Crystals that contain ruthenium: heat capacity at 300 K, mean nearest-neighbour distance and density

This table holds heat capacity at 300 K, mean nearest-neighbour distance and density of 14 crystals that contain ruthenium. None of it is measured. I calculated everything with PET-OMAD-S in UPET.

| crystal | structure | isobaric heat capacity at 300 K (J/(K·mol of atoms)) | mean nearest-neighbour distance (Å) | density (g/cm³) |
|---|---|---|---|---|
| Al2Ru | I4/mmm | 21.97 | 2.58 | 6.28 |
| LaRu3B2 | P6/mmm | 21.83 | 2.32 | 9.62 |
| RuSiO4 | I4_1md | 16.47 | 1.81 | 5.87 |
| V2RuW | Heusler | 23.06 | 2.61 | 11.79 |
| RuSi | CsCl type | 22.66 | 2.52 | 8.71 |
| Ir3Ru | Cu3Au type | 24.09 | 2.70 | 20.30 |
| AlRu2W | Heusler | 23.51 | 2.63 | 12.28 |
| IrRu | P4/mmm | 23.94 | 2.68 | 17.79 |
| TaNbRuW | F-43m | 23.87 | 2.74 | 14.62 |
| TaNb3Ru4Sb4 | P-43m | 23.70 | 2.65 | 9.77 |
| Al2Ru | Fddd | 21.83 | 2.57 | 6.27 |
| Al8Ru3Os | Immm | 21.95 | 2.58 | 7.17 |
| RuAsS | P2_1/c | 22.00 | 2.33 | 7.22 |
| RuSi | P2_13 | 21.94 | 2.38 | 8.33 |

Where the heat capacity at 300 K is higher, the mean nearest-neighbour distance is mostly larger as well. One exception: RuAsS has a higher heat capacity at 300 K than Al2Ru (Fddd), 22.00 J/(K·mol of atoms) against 21.83 J/(K·mol of atoms), but its mean nearest-neighbour distance is smaller, 2.33 Å against 2.57 Å.